### Results for crystals of space group R3 that contain oxygen: effective electron mass and band gap

This table lists the effective electron mass and band gap of 8 crystals of space group R3 that contain oxygen, calculated with AM05 in SIESTA. These calculations start from structures that were relaxed with PBE beforehand.

| crystal | electron mass (mₑ) | band gap (eV) |
|---|---|---|
| ZnCdSn2O6 | 0.155 | 1.00 |
| MgCdSn2O6 | 0.208 | 1.48 |
| AlInO3 | 0.258 | 2.16 |
| HfZn2SnO6 | 0.279 | 2.51 |
| AlGaO3 | 0.312 | 3.52 |
| YAl4Ga2InO12 | 0.312 | 2.71 |
| ScAlBi2O6 | 0.558 | 2.89 |
| NaLiTa2O6 | 0.865 | 3.19 |

The effective electron mass and the band gap mostly move together, so a larger effective electron mass usually means a larger band gap. ScAlBi2O6 doesn't follow this tendency: its effective electron mass is larger than that of AlGaO3 (0.558 mₑ against 0.312 mₑ), yet its band gap is smaller (2.89 eV against 3.52 eV). At 3.52 eV, the band gap of AlGaO3 is the largest band gap here. The smallest band gap is that of ZnCdSn2O6, at 1.00 eV. The 3 crystals that contain tin have a mean band gap of 1.66 eV, the others one of 2.89 eV.